Computed band gaps of selected crystals of space group I4/mmm

The table lists the band gaps of 6 crystals of space group I4/mmm, calculated with HSE06 in VASP. The crystal structures had been relaxed beforehand with r2SCAN. The mean atomic mass requires no calculation, since it is fixed by the chemical formula.

\begin{tabular}{lrr}
\hline
crystal & mean atomic mass (u) & band gap (eV) \\
\hline
Mg6HgO7 & 33 & 0.000 \\
Ba3PtO4 & 84 & 3.114 \\
Ba3NiO4 & 67 & 3.520 \\
Pb8Te4Se3S & 152 & 0.563 \\
Sn & 119 & 0.000 \\
Ba3PdO4 & 73 & 3.709 \\
\hline
\end{tabular}

The band gap does not change monotonically along Ba3NiO4 3.520 eV, Ba3PdO4 3.709 eV, Ba3PtO4 3.114 eV, although only one element is replaced by the next one down its group. Within the present data, the band gap gives no clear indication of the mean atomic mass. Separating the 3 crystals that contain barium from the others gives mean band gap values of 3.448 eV and 0.188 eV, respectively.